The formation energy and basal-plane Drude plasma energy given here for 19 crystals of space group P3m1 are results of r2SCAN calculations carried out with the unnamed code.

<table>
<tr><th>crystal</th><th>formation energy (eV/atom)</th><th>basal-plane Drude plasma energy (eV)</th></tr>
<tr><td>CuAgSn2</td><td>0.2780</td><td>8.43</td></tr>
<tr><td>CuPdSnSb</td><td>-0.2391</td><td>7.34</td></tr>
<tr><td>AlCu</td><td>-0.0320</td><td>6.82</td></tr>
<tr><td>CuAgIrRu</td><td>0.1878</td><td>6.82</td></tr>
<tr><td>NiRhRu2</td><td>0.0650</td><td>6.80</td></tr>
<tr><td>AlCuPt2</td><td>-0.3569</td><td>6.59</td></tr>
<tr><td>AgRh2Ru</td><td>0.2156</td><td>6.48</td></tr>
<tr><td>NbVBC</td><td>-0.5980</td><td>5.89</td></tr>
<tr><td>Al3CuPt</td><td>-0.6628</td><td>5.62</td></tr>
<tr><td>Al3CoAg</td><td>-0.2422</td><td>5.04</td></tr>
<tr><td>AlWMoC</td><td>-0.0682</td><td>4.76</td></tr>
<tr><td>WMoSiB</td><td>-0.0535</td><td>4.52</td></tr>
<tr><td>TiTaC</td><td>-0.7222</td><td>4.31</td></tr>
<tr><td>Al3CoNiRu</td><td>-0.6591</td><td>4.19</td></tr>
<tr><td>Zr2MoC2N</td><td>-0.9041</td><td>3.49</td></tr>
<tr><td>TaVMoP3</td><td>-0.8506</td><td>3.42</td></tr>
<tr><td>WMoSiC</td><td>-0.0429</td><td>3.39</td></tr>
<tr><td>AlWN2</td><td>-0.7326</td><td>3.22</td></tr>
<tr><td>NbAlN2</td><td>-1.0281</td><td>3.17</td></tr>
</table>

The formation energy mostly increases along with the basal-plane Drude plasma energy. This does not hold for Al3CuPt and WMoSiC. The basal-plane Drude plasma energy of Al3CuPt is higher, 5.62 eV against 3.39 eV, while its formation energy is lower, -0.6628 eV/atom against -0.0429 eV/atom.